### Formation energy and volume per atom across crystals of space group Cm

The table collects PET-OMat-S+D3(BJ) results from UPET for the formation energy and volume per atom of 9 crystals of space group Cm. We take the mean atomic mass from the formula, so it does not depend on the calculations.

| crystal | mean atomic mass (u) | formation energy (eV/atom) | volume per atom (Å³) |
|---|---|---|---|
| Sc5GaInN7 | 36 | -1.501 | 11.2 |
| LaSc5GaN7 | 38 | -1.659 | 12.1 |
| ZnAlCuSe3 | 65 | -0.586 | 21.8 |
| Ga4In2Se3S3 | 70 | -0.590 | 24.5 |
| Al5Ga3Sb3As5 | 68 | -0.224 | 25.1 |
| Al4GaSb4As | 74 | -0.121 | 27.7 |
| Bi4TeSe2S3 | 122 | -0.366 | 27.8 |
| AlGaInSb3 | 96 | -0.043 | 30.9 |
| Bi2Sb4Te8Se | 134 | -0.173 | 32.0 |

AlGaInSb3 has the highest formation energy in the table (-0.043 eV/atom), and LaSc5GaN7 has the lowest formation energy (-1.659 eV/atom). The formation energy mostly increases along with the volume per atom: a larger volume per atom usually comes with a higher formation energy. Compared with Sc5GaInN7, LaSc5GaN7 has a larger volume per atom (12.1 Å³ against 11.2 Å³) but a lower formation energy (-1.659 eV/atom against -1.501 eV/atom), contrary to the trend. The 4 crystals that contain antimony have a mean formation energy of -0.140 eV/atom, and the others one of -0.940 eV/atom. Some of these crystals exist only on paper, and calculations of this kind do not tell whether the others can be made.